Calculated values of shear modulus, density and transverse speed of sound follow for 9 crystals of four elements. Method: MACE-MPA-0. Program: MACE. Mean atomic mass is included for reference. It is derived from the formula alone.

| crystal | structure | shear modulus (GPa) | density (g/cm³) | mean atomic mass (u) | transverse speed of sound (km/s) |
|---|---|---|---|---|---|
| AlIn2P2N | Pm | 31.2 | 4.605 | 55.4 | 2.602 |
| ZrHfNb2O8 | Cm | 34.3 | 5.815 | 48.6 | 2.429 |
| ScHf5FeSb2 | Amm2 | 45.5 | 11.014 | 137.4 | 2.032 |
| GaB3SbAs3 | Pmm2 | 47.0 | 5.430 | 56.1 | 2.942 |
| La2TiCuO6 | Fm-3m | 50.5 | 6.569 | 48.5 | 2.774 |
| Li2NiAuO4 | I-4m2 | 61.2 | 7.021 | 41.7 | 2.954 |
| CsLaTa2O6 | Fm-3m | 63.8 | 8.788 | 73.0 | 2.695 |
| ZrNb3C2N2 | Pm | 87.4 | 7.492 | 52.7 | 3.415 |
| Hf2SiSnO8 | Cmm2 | 106.3 | 7.688 | 52.6 | 3.718 |

- The shear modulus of Hf2SiSnO8 is the highest in the set (106.3 GPa). The shear modulus of AlIn2P2N is the lowest (31.2 GPa).
- Sorting by shear modulus roughly sorts by transverse speed of sound too. A higher shear modulus mostly means a higher transverse speed of sound.
- The trend fails for ScHf5FeSb2 and AlIn2P2N. Of the two, ScHf5FeSb2 has the higher shear modulus, at 45.5 GPa against 31.2 GPa. Yet its transverse speed of sound of 2.032 km/s is lower than the 2.602 km/s of AlIn2P2N.